## Calculated electron affinity, ionisation energy and band gap for films with (110) faces

The rows hold 8 films with (110) faces. Their electron affinity, ionisation energy and band gap are calculated values, obtained with PBE in PySCF. All crystal structures had been relaxed with PBEsol before these calculations.

```
crystal         crystal structure                     film  electron affinity (eV)  ionisation energy (eV)  band gap (eV)
Sb4Te3Se3(110)                P-1                   14.0 Å                   4.542                     4.9           0.35
PbS(110)                rock salt                   12.5 Å                   3.326                     4.4           1.05
GaIn2N3(110)                    –  11 Å, Ga at the surface                   5.093                     5.5           0.41
ZnS(110)              zinc blende                   15.2 Å                   3.668                     6.0           2.37
LaSb(110)               rock salt                    4.6 Å                   3.184                     3.9           0.69
ScIn2N3(110)                    –  11 Å, Sc at the surface                   2.785                     3.4           0.64
SnS2(110)                   I-42d                   12.2 Å                   4.997                     6.5           1.51
ZnSe(110)             zinc blende                    6.0 Å                   3.527                     5.6           2.02
```

- The ionisation energy of SnS2(110) is the highest here, at 6.5 eV. That of ScIn2N3(110) is the lowest, at 3.4 eV.
- Where the ionisation energy is higher, the electron affinity is mostly larger too.
- Compare ZnS(110) with GaIn2N3(110). The ionisation energy is 6.0 eV for ZnS(110) and 5.5 eV for GaIn2N3(110). The electron affinity is 3.668 eV and 5.093 eV. So ZnS(110) has the higher ionisation energy and yet the smaller electron affinity.
- The ionisation energy of GaIn2N3(110) is 5.5 eV, that of ZnSe(110) is 5.6 eV, nearly the same. The electron affinity is 5.093 eV for GaIn2N3(110) but 3.527 eV for ZnSe(110).
- The mean ionisation energy is 5.6 eV for the 3 crystals that contain sulfur, and 4.7 eV for the rest.